Listed are 6 aluminium vacancies with their maximum atomic spin moment and maximum gap near the Fermi level, as calculated in VASP with LAK. Relaxation of the structures had been done with PBEsol, ahead of the calculations listed here.

| crystal | crystal structure | defect | max. spin moment of an atom (μB) | max. gap near the Fermi level (eV) |
|---|---|---|---|---|
| ScAlO3 | R3c | Al vacancy, cell of 39 atoms | 0.4 | 4.88 |
| AlGa2InO6 | R3 | Al vacancy, cell of 39 atoms | 0.3 | 3.29 |
| Na3AlP2 | Ibam | Al vacancy, cell of 23 atoms | 0.3 | 1.61 |
| AlAs | zinc blende | Al vacancy, cell of 31 atoms | 0.3 | 1.32 |
| Al5InN6 | P2/m | Al vacancy (site 3 of 3), cell of 23 atoms | 0.4 | 3.42 |
| Al2O3 | R-3c | Al vacancy, cell of 39 atoms | 0.4 | 6.68 |

At the top of the range in maximum gap near the Fermi level stood the Al vacancy in Al2O3 with 6.68 eV, and at the bottom the Al vacancy in AlAs with 1.32 eV. Where the maximum gap near the Fermi level was larger, the maximum atomic spin moment was mostly larger too. Crystals that contain oxygen, 3 in all, averaged 4.95 eV in maximum gap near the Fermi level, against 2.12 eV for the remaining ones.